**Table of electron affinity, ionisation energy and band gap for a set of sheets that contain tin**

The following table gives calculated values for 19 sheets that contain tin. The electron affinity, ionisation energy and band gap were computed with PBEsol, and all runs were performed with VASP.

| crystal | electron affinity (eV) | ionisation energy (eV) | band gap (eV) |
|---|---|---|---|
| HfSnSeS3 | 6.2 | 6.255 | 0.00 |
| Hf3SnSe2S6 | 6.0 | 6.064 | 0.00 |
| CrSnTe3 | 4.7 | 4.832 | 0.15 |
| Hf3SnSe7S | 5.6 | 5.721 | 0.15 |
| Hf2SnSe6 | 5.4 | 5.733 | 0.38 |
| ZrTiSn2Se8 | 5.5 | 5.850 | 0.39 |
| ZrHfSnSe5S | 5.3 | 5.810 | 0.47 |
| GeSn2Se4S2 | 5.4 | 5.933 | 0.49 |
| HfPtSnSe6 | 4.8 | 5.526 | 0.69 |
| ZrHfSnSeS5 | 5.5 | 6.212 | 0.74 |
| ZrHf2SnS8 | 5.6 | 6.460 | 0.87 |
| ZrHfSnS6 | 5.5 | 6.484 | 1.02 |
| Sn3Se2S2O2 | 4.7 | 6.287 | 1.58 |
| GeSnSeO3 | 4.7 | 6.707 | 2.02 |
| SnBr2 | 4.3 | 6.373 | 2.08 |
| Sn3SO6 | 3.5 | 5.712 | 2.17 |
| HfSnO4 | 5.3 | 8.116 | 2.80 |
| SnSeO4 | 4.6 | 7.894 | 3.34 |
| Na2SnH6O6 | 2.0 | 5.967 | 3.97 |

A larger electron affinity is, for the most part, accompanied by a smaller band gap. One departure from the trend concerns ZrHfSnS6 and CrSnTe3. With an electron affinity of 5.5 eV, ZrHfSnS6 lies above CrSnTe3 at 4.7 eV, but its band gap, 1.02 eV, is larger than that of CrSnTe3, 0.15 eV.